The table lists the mean nearest-neighbour distance, formation energy and density of 8 crystals of space group P-4m2. All values were calculated with MACE-MPA-0 in MACE.

\begin{tabular}{lrrr}
\hline
crystal & mean nearest-neighbour distance (Å) & formation energy (eV/atom) & density (g/cm³) \\
\hline
Sc2Al3Pd3 & 2.810 & -0.716 & 6.13 \\
ZrHf3Se8 & 2.668 & -1.013 & 7.22 \\
MgNiTe2 & 2.590 & -0.360 & 4.86 \\
Si3Ge4Sn & 2.451 & 0.062 & 4.39 \\
LaTaO4 & 2.194 & -3.092 & 8.41 \\
InSbO4 & 2.074 & -1.458 & 7.16 \\
HfSnO4 & 2.055 & -2.655 & 8.69 \\
VAlN2 & 1.912 & -0.956 & 3.99 \\
\hline
\end{tabular}

Of all crystals here, HfSnO4 has the highest density, with 8.69 g/cm³. At the other end is VAlN2, with 3.99 g/cm³. In most cases, a higher formation energy comes with a lower density. An exception is MgNiTe2. Its formation energy of −0.360 eV/atom is higher than the −0.956 eV/atom of VAlN2. Its density of 4.86 g/cm³ is higher than the 3.99 g/cm³ of VAlN2.